Effective hole mass, effective electron mass and band gap in a set of sheets that contain selenium

What follows is a table of 8 sheets that contain selenium with their effective hole mass, effective electron mass and band gap. None of the values is measured. All were calculated at the optB88-vdW level using CP2K. The geometry of each crystal comes from an earlier relaxation with PBE+D3(BJ).

```
crystal,form,hole mass (mₑ),electron mass (mₑ),band gap (eV)
Ga2TeSe,single layer,0.194,0.154,1.2
HfSn2Se6,2 layers,0.279,0.792,0.3
Bi2Sb2Te4SeS,2 layers,0.420,0.117,0.4
BiSbTe2Se,single layer,0.569,0.110,1.0
WMoTeSe3,single layer,0.585,0.539,1.4
WMo2Se4S2,single layer,0.599,0.595,1.6
WMoSe4,3 layers,0.951,0.709,1.0
GaInTeSe,2 layers,1.685,0.160,0.8
```

In this set, the effective hole mass does not follow the effective electron mass in any recognisable way. The largest effective hole mass in the table belongs to GaInTeSe, at 1.685 mₑ, and the smallest to Ga2TeSe, at 0.194 mₑ.